**Crystals of space group P4/nmm: volume per atom and density**

Volume per atom and density of 9 crystals of space group P4/nmm, from PBEsol calculations in VASP.

```
crystal,volume per atom (Å³),density (g/cm³)
HfCd,20.602,11.7
NbRuN,12.405,9.3
ThSO,17.319,9.0
AcClO,20.772,7.4
ScHfAl,21.352,6.5
KMnBi,29.440,5.7
LaS2,21.707,5.2
CaGeBP,17.741,3.6
CaSiBN,12.514,3.1
```

KMnBi tops the table in volume per atom with 29.440 Å³, and NbRuN comes last with 12.405 Å³. Density and volume per atom show no clear relation in this table. Mean atomic mass over volume per atom gives the density. In units of u and Å³, the factor 1.6605 converts the ratio to g/cm³.